## A comparison of formation energy, density, minimum direct gap and mean nearest-neighbour distance for crystals that contain aluminium

In the following table I have gathered the formation energy, density, minimum direct gap and mean nearest-neighbour distance of 7 crystals that contain aluminium, which were obtained from SCAN calculations carried out in GPAW.

```
crystal,formation energy (eV/atom),density (g/cm³),minimum direct gap (eV),mean nearest-neighbour distance (Å)
Al3As2P (I-4m2),-0.65,3.29,2.2,2.418
LiAlGe (half-Heusler),-0.33,3.32,1.8,2.588
AlGa5As4P2 (Pmm2),-0.43,4.63,1.4,2.418
Al3BSb2As2 (Pmm2),-0.09,4.34,0.3,2.420
AlP (zinc blende),-0.76,2.35,3.9,2.369
Al3InSb2As2 (Pmm2),-0.33,4.51,0.7,2.556
AlGa2AsP2 (P3m1),-0.50,3.95,1.9,2.380
```

There is a tendency in the table for a higher formation energy to go together with a larger mean nearest-neighbour distance, even if not every crystal fits it. Al3BSb2As2 does not follow this trend, however: its formation energy is higher than that of LiAlGe (-0.09 eV/atom against -0.33 eV/atom), yet its mean nearest-neighbour distance, 2.420 Å, is smaller than the 2.588 Å of LiAlGe. At 2.588 Å, the mean nearest-neighbour distance of LiAlGe is the largest in the table, whereas AlP has the smallest mean nearest-neighbour distance, with 2.369 Å.